### Calculated transverse speed of sound, volume per atom and bulk modulus of crystals of space group C2 that contain germanium

For this entry we calculated the transverse speed of sound, volume per atom and bulk modulus of 14 crystals of space group C2 that contain germanium, using SevenNet-0 as implemented in SevenNet 0.13.0.

```
crystal,transverse speed of sound (km/s),volume per atom (Å³),bulk modulus (GPa)
LiAlSiGeO6,4.05,10.54,118
ZrTaSi2Ge2,2.54,16.44,142
Ge2SnO6,1.97,15.58,29
GeSn3F8,1.13,19.01,7
Mg2Ge2AsP3,2.44,23.29,59
TiHg4GeSe8,1.20,28.88,19
CdSi2GeO7,3.57,11.26,154
Mg2Ge2As3P,2.06,24.72,52
Si4GeSnO12,3.02,14.31,31
HfTaSi2Ge2,2.37,16.24,147
ZrSi3Ge2N8,4.01,11.30,163
TaVSi2Ge2,2.67,14.87,161
HfSi3Ge2N8,3.72,11.16,160
Ti2GeO6,2.50,18.38,17
```

If you sort by transverse speed of sound, you will see the volume per atom fall as the transverse speed of sound rises for most of the crystals, though not for every one. For Mg2Ge2AsP3 and Ge2SnO6 the rule breaks down. The transverse speed of sound is 2.44 km/s for Mg2Ge2AsP3 and 1.97 km/s for Ge2SnO6, while the volume per atom is 23.29 Å³ for Mg2Ge2AsP3 and 15.58 Å³ for Ge2SnO6, so the volume per atom of Mg2Ge2AsP3 is larger. The transverse speed of sound ranges from 1.13 km/s for GeSn3F8 up to 4.05 km/s for LiAlSiGeO6.